I calculated the effective hole mass, minimum direct gap and effective electron mass of 7 crystals of space group I-4 with PBE+D3(BJ) in GPAW, and the table below lists the results. The geometries come from an earlier relaxation with PBEsol. Unlike the other columns, the mean atomic mass needs no calculation, since the formula fixes it.

| crystal | hole mass (mₑ) | mean atomic mass (u) | minimum direct gap (eV) | electron mass (mₑ) |
|---|---|---|---|---|
| GeSnSe4 | 0.37 | 84.54 | 1.23 | 0.203 |
| Ga2HgS4 | 0.40 | 66.90 | 1.75 | 0.198 |
| AlGaCu2S4 | 0.51 | 44.00 | 1.26 | 0.184 |
| Ga2CdSe4 | 0.29 | 81.11 | 1.49 | 0.141 |
| ZnGa2Se4 | 0.28 | 74.39 | 1.58 | 0.139 |
| Ga2HgSe4 | 0.23 | 93.70 | 1.07 | 0.114 |
| GaInCu2S4 | 0.25 | 54.98 | 0.46 | 0.088 |

AlGaCu2S4 has the largest effective hole mass in the table, 0.51 mₑ, and Ga2HgSe4 the smallest, 0.23 mₑ. Crystals with a larger effective hole mass mostly have a larger effective electron mass as well, though not without exceptions.

An exception I find is AlGaCu2S4, whose effective hole mass (0.51 mₑ) is larger than that of GeSnSe4 (0.37 mₑ) while its effective electron mass (0.184 mₑ) is smaller than that of GeSnSe4 (0.203 mₑ). Mean effective hole mass: 0.39 mₑ over the 3 crystals that contain sulfur, 0.29 mₑ over the rest.